Log entry: densities of crystals of space group I4/mmm

Table of densities for 10 crystals of space group I4/mmm. The calculations were done in the unnamed code with PBEsol. Mean atomic mass is worked out from the formula, not computed in the runs.

| crystal | density (g/cm³) | mean atomic mass (u) |
|---|---|---|
| LaC2 | 5.5 | 54.3 |
| Ba3Sc2O6 | 5.5 | 54.4 |
| Ba2MoO4 | 6.8 | 62.1 |
| Ba2NiCu2Se2O2 | 6.8 | 72.3 |
| HgPb2F6 | 8.4 | 81.0 |
| ZrCo2Sn2 | 8.5 | 89.3 |
| Mo2Pb3O7 | 9.4 | 77.1 |
| AlCu5Hg2 | 11.1 | 93.2 |
| Pt2Ge | 15.6 | 154.3 |
| Pt3Mo | 18.9 | 170.3 |

In most cases the crystal with the higher mean atomic mass also has the higher density. Not every pair follows it. For HgPb2F6 the mean atomic mass is 81.0 u and for Mo2Pb3O7 it is 77.1 u, but the density of HgPb2F6 (8.4 g/cm³) is lower than that of Mo2Pb3O7 (9.4 g/cm³). For HgPb2F6, the heavier atoms are outweighed by a larger volume per atom: 16.0 Å³, compared with 13.6 Å³ for Mo2Pb3O7. That is why HgPb2F6 is the less dense of the two. Mean density: 6.4 g/cm³ for the 3 crystals that contain barium, 11.1 g/cm³ for all others.